This exercise uses 14 crystals that contain barium. Their band gaps come from calculations with LDA in SIESTA 5.4.2. The atomic positions and cells had already been relaxed with r2SCAN. The mean atomic mass was worked out from the formula. It is not a result of the calculations.

\begin{tabular}{lrrr}
\hline
crystal & structure & band gap (eV) & mean atomic mass (u) \\
\hline
BaIrGe & P4/nmm & 0.000 & 134.1 \\
BaSrHfSnO6 & F-43m & 3.849 & 61.8 \\
BaCaW2O8 & I-4 & 4.159 & 56.1 \\
Ba2SrNb2O8 & R-3m & 4.255 & 52.0 \\
Ba2TaGaO6 & Fm-3m & 3.807 & 62.1 \\
Ba2FeF6 & I4/mmm & 0.000 & 49.4 \\
Ba2TiVO6 & P4/mmm & 0.000 & 46.9 \\
Ba2ZrTiO6 & P4/mmm & 1.737 & 51.0 \\
Ba2YTaO6 & Fm-3m & 3.274 & 64.1 \\
Ba2Cu3O5 & Cmmm & 0.000 & 54.5 \\
Ba2TaInO6 & Fm-3m & 4.041 & 66.6 \\
Ba2TaAlO6 & Fm-3m & 3.461 & 57.9 \\
BaSrCo4O6 & C2/m & 0.000 & 46.4 \\
BaCd3O4 & Cmmm & 0.000 & 67.3 \\
\hline
\end{tabular}

There is no clear connection between the band gap and the mean atomic mass in these data. The series Ba2TaAlO6 3.461 eV, Ba2TaGaO6 3.807 eV, Ba2TaInO6 4.041 eV changes one element down a group. The band gap increases at each step. 4 crystals in the table contain tantalum. Their mean band gap is 3.646 eV. The other crystals have a mean band gap of 1.400 eV.